For 12 crystals that contain hafnium, the electronic permittivity and mean nearest-neighbour distance were calculated with r2SCAN in the unnamed code and collected in the table below. The column of mean atomic mass was derived from the chemical formula alone and was not calculated.

| crystal | electronic relative permittivity | mean atomic mass (u) | mean nearest-neighbour distance (Å) |
|---|---|---|---|
| Li2HfF6 (P-31m) | 2.23 | 34.04 | 2.01 |
| HfSi3Ge2N8 (Cc) | 4.64 | 37.15 | 1.77 |
| HfSiO4 (F-43m) | 2.16 | 45.10 | 1.67 |
| HfSn3O8 (I-42m) | 4.67 | 55.22 | 2.01 |
| ZrHfO4 (Pmmn) | 4.90 | 55.62 | 2.07 |
| ZrHfO4 (P-4m2) | 4.90 | 55.62 | 2.07 |
| Ba2HfTiO6 (Fm-3m) | 5.04 | 59.70 | 2.18 |
| HfSnO4 (I4_1/a) | 4.62 | 60.20 | 2.00 |
| ZrHf3O8 (Amm2) | 4.82 | 62.89 | 2.06 |
| Hf3SnO8 (I-42m) | 4.67 | 65.18 | 2.03 |
| HfO2 (P4_2/nmc) | 4.73 | 70.16 | 2.06 |
| HfO2 (Pca2_1) | 4.70 | 70.16 | 2.06 |

The mean nearest-neighbour distance ranged from 1.67 Å for HfSiO4 to 2.18 Å for Ba2HfTiO6. Where the electronic permittivity was higher, the mean nearest-neighbour distance was mostly larger too. HfSi3Ge2N8 and Li2HfF6 did not fit this. The electronic permittivity of HfSi3Ge2N8 was higher (4.64 against 2.23), but its mean nearest-neighbour distance, 1.77 Å, was smaller than the 2.01 Å of Li2HfF6.